**Films with (010) faces that contain tungsten compared by work function and surface energy**

The work function and surface energy of 8 films with (010) faces that contain tungsten were calculated with r2SCAN, using VASP 6.6.1, and are collected in the table.

| crystal | crystal structure | film | work function (eV) | surface energy (J/m²) |
|---|---|---|---|---|
| NbAl6W(010) | C2/m | 9.7 Å | 4.450 | 1.89 |
| ScWO4(010) | Cmmm | 10.4 Å | 4.154 | 0.82 |
| VWSi4(010) | Cmmm | 3.9 Å | 4.457 | 2.41 |
| Ta2WMo2(010) | Fmmm | 9.1 Å | 4.775 | 2.85 |
| WMoSi4(010) | Cmmm | 11.7 Å | 4.559 | 2.56 |
| NbW(010) | Cmmm | 6.8 Å | 4.753 | 2.93 |
| HfWO4(010) | Cmmm | 10.4 Å | 3.027 | 1.06 |
| W3Mo2(010) | Fmmm | 8.9 Å | 4.793 | 3.31 |

Crystals with a larger work function mostly have a higher surface energy as well. The tendency does not hold for ScWO4(010) and HfWO4(010). Although ScWO4(010) has the larger work function of the two (4.154 eV, 3.027 eV), its surface energy of 0.82 J/m² is lower than the 1.06 J/m² of HfWO4(010).